Crystals of space group R-3m: transverse speed of sound, mean nearest-neighbour distance, elastic constant C12 and basal-plane lattice thermal conductivity at 300 K

This covers 7 crystals of space group R-3m. For each one the table gives transverse speed of sound, mean nearest-neighbour distance, elastic constant C12 and basal-plane lattice thermal conductivity at 300 K, calculated with PET-MAD-S 1.6 in UPET.

<table>
<tr><th>crystal</th><th>transverse speed of sound (km/s)</th><th>mean nearest-neighbour distance (Å)</th><th>C12 (GPa)</th><th>basal-plane lattice thermal conductivity at 300 K (W/(m K))</th></tr>
<tr><td>CuScO2</td><td>3.349</td><td>1.8961</td><td>67.2</td><td>20.56</td></tr>
<tr><td>InCuO2</td><td>2.388</td><td>1.9186</td><td>77.5</td><td>15.50</td></tr>
<tr><td>ScAl2InN4</td><td>5.224</td><td>2.1214</td><td>133.6</td><td>12.82</td></tr>
<tr><td>Y2ScInN4</td><td>4.127</td><td>2.3487</td><td>94.7</td><td>9.40</td></tr>
<tr><td>Sr2PBr</td><td>2.319</td><td>3.0917</td><td>20.6</td><td>1.94</td></tr>
<tr><td>KLaTe2</td><td>1.850</td><td>3.3245</td><td>13.4</td><td>2.88</td></tr>
<tr><td>CsLaTe2</td><td>1.703</td><td>3.4020</td><td>11.9</td><td>1.60</td></tr>
</table>

CsLaTe2 has the lowest transverse speed of sound here, 1.703 km/s. At the other end is ScAl2InN4, with 5.224 km/s. Crystals with a higher elastic constant C12 mostly have a higher transverse speed of sound as well. It's a tendency, not a rule. Compare InCuO2 with CuScO2. InCuO2 has a higher elastic constant C12 (77.5 GPa against 67.2 GPa). Its transverse speed of sound, though, is lower: 2.388 km/s against 3.349 km/s. The mean transverse speed of sound is 4.233 km/s for the 3 crystals that contain scandium. For all others it is 2.065 km/s.